### Computed maximum zone-centre phonon frequency without LO shift, volume per atom, minimum optical phonon frequency and density for crystals of space group Pmmm

Below are the maximum zone-centre phonon frequency without LO shift, volume per atom, minimum optical phonon frequency and density of 13 crystals of space group Pmmm. All values come from calculations with MACE-MPA-0 in MACE.

```
crystal,"max. phonon at Γ, no LO shift (cm⁻¹)",volume per atom (Å³),min. optical phonon at Γ (cm⁻¹),density (g/cm³)
CsNaCd8Sb6,133.15,32.1,-57.12,5.78
NiCuPdSn,204.68,14.5,99.48,9.91
MnFe4Pd2Pt,228.60,13.7,91.94,10.41
Fe2CoNi3Pt2,236.90,12.6,97.47,12.16
AlCuIr,339.66,16.5,-108.73,9.49
Hf2TiVSi4,362.35,15.5,-99.57,7.60
AlNiCu,367.81,14.8,-86.05,5.59
ZrTi7Si8,381.75,14.9,-56.89,4.53
CaPdSO,427.17,17.5,-183.11,4.61
MgZnSn2O4,460.33,13.7,-288.49,5.92
SrCaHfMnO6,782.70,12.6,-161.65,6.02
ScNbB4,785.99,9.6,207.82,5.20
NaCdHBr2,1649.24,23.0,36.68,4.28
```

In general, a higher maximum zone-centre phonon frequency without LO shift goes with a lower density in this table. Compare AlCuIr and CsNaCd8Sb6. Although the maximum zone-centre phonon frequency without LO shift of AlCuIr is higher (339.66 cm⁻¹ against 133.15 cm⁻¹), its density (9.49 g/cm³) is higher than the 5.78 g/cm³ of CsNaCd8Sb6. Averaged over the 3 crystals that contain nickel, the density comes to 9.22 g/cm³. For the others the mean is 6.38 g/cm³. Phonon frequencies below zero in the table are imaginary frequencies written with a minus sign. They show that the structure, as given, is not stable. Calculations of this kind do not show whether all of these crystals can be made, and some exist only on paper.